In this experiment 19 point defects in crystals that contain silicon were calculated with PET-OMat-S in UPET 0.3.1, and their distance to the site's neighbours and substitution energy are set out below.

```
crystal      crystal structure                                                             defect  mean distance to neighbours (Å)  substitution energy (eV)
Co4NiSi10                 R-3m                                         Ge-doped, cell of 45 atoms                            2.371                      0.53
NiPtSi2                   P4mm                                         Co-doped, cell of 32 atoms                            2.368                      0.08
Li2MgSi                  P-43m                                         Pt-doped, cell of 32 atoms                            2.573                     -0.99
Mo3Si                    Pm-3n                                         As-doped, cell of 32 atoms                            2.764                      1.01
SiGe                    P2_1/m  As-doped, +2% biaxial strain in the (001) plane, cell of 32 atoms                            2.514                      0.23
SiC                  rock salt                                          B-doped, cell of 54 atoms                            2.066                      1.08
CoNiSi4                   R-3m                                         Cu-doped, cell of 24 atoms                            2.399                      1.52
Hf5Si3                P6_3/mcm                                         Ge-doped, cell of 48 atoms                            2.918                      0.16
Zr2PtIr3Si4              P-4m2                                         Ti-doped, cell of 30 atoms                            3.117                      1.13
Pd2Si                    P-62m                                         Co-doped, cell of 27 atoms                            2.310                      0.54
WSiGe                     I4mm                                         Ti-doped, cell of 27 atoms                            2.686                     -0.93
TiFe4Si3                P4/mmm                                         Sn-doped, cell of 32 atoms                            2.496                      2.82
Si5Sn                     P3m1                                         Bi-doped, cell of 24 atoms                            2.666                      1.06
SiSn                       R3m                                         Sb-doped, cell of 30 atoms                            2.736                      0.44
Si5GeC4                     Cm                                          B-doped, cell of 30 atoms                            1.737                      0.22
Co3Si                 P6_3/mmc                                         Ga-doped, cell of 24 atoms                            2.509                      0.90
SiO2                       R32                                         Al-doped, cell of 27 atoms                            1.755                      2.03
Si2GeO6                     C2                                         Ga-doped, cell of 36 atoms                            1.832                      1.24
AlMo6Si                   Pm-3                                         As-doped, cell of 32 atoms                            2.778                      0.77
```

Between substitution energy and distance to the site's neighbours the table reveals no consistent trend.

All defects are taken as neutral, with energies given for exchange of atoms with the pure elements.